I ran PET-OMAD-S calculations in UPET for 12 crystals that contain lanthanum. The table gives their density and mean nearest-neighbour distance. The mean atomic mass is not a result of the calculations. It follows from the formula. These results do not tell us which of the crystals can be made. Some have never been made and exist only on paper.

| crystal | density (g/cm³) | mean nearest-neighbour distance (Å) | mean atomic mass (u) |
|---|---|---|---|
| KLaTi2O6 (P4/mmm) | 5.2 | 2.10 | 37 |
| K2Sr3La2O7 (Immm) | 4.8 | 2.42 | 52 |
| LaMg3 (Fm-3m) | 3.4 | 3.23 | 53 |
| LaSO (Cmce) | 5.4 | 2.28 | 62 |
| Ba2LaSbO6 (R-3) | 6.5 | 2.19 | 63 |
| LaAgSO (P4/nmm) | 6.7 | 2.49 | 74 |
| LaAgSO (P3m1) | 5.7 | 2.41 | 74 |
| LaY2 (P-6m2) | 5.4 | 3.52 | 106 |
| LaRu2 (cubic Laves) | 10.3 | 2.85 | 114 |
| Sr3La4 (Cm) | 4.8 | 3.56 | 117 |
| LaAlAu3Si (P2/m) | 11.5 | 2.74 | 131 |
| La2Tl (P6_3/mmc) | 8.6 | 3.30 | 161 |

- Crystals with a higher mean atomic mass mostly have a larger mean nearest-neighbour distance as well. It is a tendency, not a strict rule.
- Compare LaAgSO (P3m1) with LaMg3. LaAgSO (P3m1) has the higher mean atomic mass of the two, 74 u against 53 u. Its mean nearest-neighbour distance is still smaller, 2.41 Å against 3.23 Å.
- Ba2LaSbO6 and K2Sr3La2O7 form a further exception. Ba2LaSbO6 has 63 u for its mean atomic mass and K2Sr3La2O7 has 52 u, so the mean atomic mass of Ba2LaSbO6 is higher. Even so, Ba2LaSbO6 has a mean nearest-neighbour distance of 2.19 Å, which is smaller than the 2.42 Å of K2Sr3La2O7.
- K2Sr3La2O7 has a mean atomic mass of 52 u and LaMg3 one of 53 u, nearly the same. The mean nearest-neighbour distance is 2.42 Å for K2Sr3La2O7 but 3.23 Å for LaMg3.
- The mean nearest-neighbour distance of Sr3La4 is the largest here, 3.56 Å. The mean nearest-neighbour distance of KLaTi2O6 is the smallest, 2.10 Å.